## Calculated net spin moments per atom for crystals of three elements

For this exercise we calculated the net spin moments per atom of 9 crystals of three elements with RPBE, using GPAW, and collected the results in the table. The crystal structures had been relaxed with PBEsol before these calculations. The mean atomic mass in the table is not a result of the calculations. It follows from the formula alone.

| crystal | net moment per atom (μB) | mean atomic mass (u) |
|---|---|---|
| MnZnS2 (Cm) | 0.0 | 46 |
| LaCo2P2 (I4/mmm) | 0.2 | 64 |
| CoPd3Ge2 (Amm2) | 0.3 | 87 |
| VNiPt (P4/nmm) | 0.3 | 102 |
| VAgTe2 (R-3m) | 0.5 | 104 |
| AlFeF5 (Immm) | 0.6 | 25 |
| InFe3C (Pm-3m) | 0.7 | 59 |
| MnNiSi (P6_3/mmc) | 0.8 | 47 |
| CrFeTe2 (P-3m1) | 1.0 | 91 |

- The net spin moment per atom does not follow the mean atomic mass in any recognisable way in this set.
- Among the crystals that contain iron, 3 in number, the net spin moment per atom averages 0.8 μB. The other crystals average 0.3 μB.
- Of the crystals in the table, CrFeTe2 has the largest net spin moment per atom, 1.0 μB, and MnZnS2 has the smallest, 0.0 μB.